The table below lists the mean nearest-neighbour distance, formation energy and density of 7 crystals of two elements, which we calculate with PET-OMat-S in UPET 0.3.1.

```
crystal	structure	mean nearest-neighbour distance (Å)	formation energy (eV/atom)	density (g/cm³)
Mo2N	P6_3/mmc	2.17	-0.3406	9.3
In3Ag5	Amm2	2.96	-0.0332	9.2
Ni5S8	C2/m	2.26	-0.2740	4.6
CrNi4	I4/m	2.46	-0.0187	8.8
Ni2B	I4/mcm	2.13	-0.2848	8.1
CrSn2	P6_222	2.88	0.3708	7.9
TaRu3	R-3m	2.72	-0.1769	13.6
```

CrSn2 shows the highest formation energy in the table, at 0.3708 eV/atom, while Mo2N has the lowest, at -0.3406 eV/atom. In most cases, a higher formation energy goes together with a larger mean nearest-neighbour distance. Compare CrNi4 with In3Ag5: CrNi4 has the higher formation energy, -0.0187 eV/atom against -0.0332 eV/atom, while its mean nearest-neighbour distance of 2.46 Å is smaller than the 2.96 Å of In3Ag5.